This table holds calculated mean nearest-neighbour distance and formation energy for 12 crystals of space group C2/m. I ran the calculations in MACE 0.3.16 at the MACE-MPA-0 level. The mean atomic mass is listed for reference and follows from the formula alone.

```
crystal    mean nearest-neighbour distance (Å)  formation energy (eV/atom)  mean atomic mass (u)
Zr5VN6                                  2.2377                       -1.60                    49
TiRu3O8                                 1.9744                       -1.61                    40
Zr2HfTiS8                               2.5017                       -1.45                    55
FeNi2Pt                                 2.5485                       -0.09                    92
Sb4TeSeO4                               2.3601                       -0.93                    76
ScAl6GaN8                               2.0273                       -1.13                    24
La2YAlO6                                2.0573                       -3.47                    49
Ba2PbBiO6                               2.3154                       -1.92                    79
Zr4CN3                                  2.3071                       -1.49                    52
LuInO3                                  2.1314                       -2.71                    68
Nb2S5                                   2.3315                       -0.59                    49
MgZnSiO4                                1.7915                       -2.47                    26
```

In most pairs of crystals, the one with the higher mean atomic mass also has the larger mean nearest-neighbour distance. I note LuInO3 and Nb2S5 as one departure from the rule. The mean atomic mass of LuInO3 (68 u) is higher than that of Nb2S5 (49 u), and still its mean nearest-neighbour distance, 2.1314 Å, is smaller than 2.3315 Å. I find another exception in Ba2PbBiO6 versus Zr2HfTiS8. The mean atomic mass is higher for Ba2PbBiO6, 79 u against 55 u, but the mean nearest-neighbour distance of Ba2PbBiO6 (2.3154 Å) is smaller than that of Zr2HfTiS8 (2.5017 Å). In this table the largest mean nearest-neighbour distance belongs to FeNi2Pt, with 2.5485 Å, and the smallest mean nearest-neighbour distance to MgZnSiO4, with 1.7915 Å.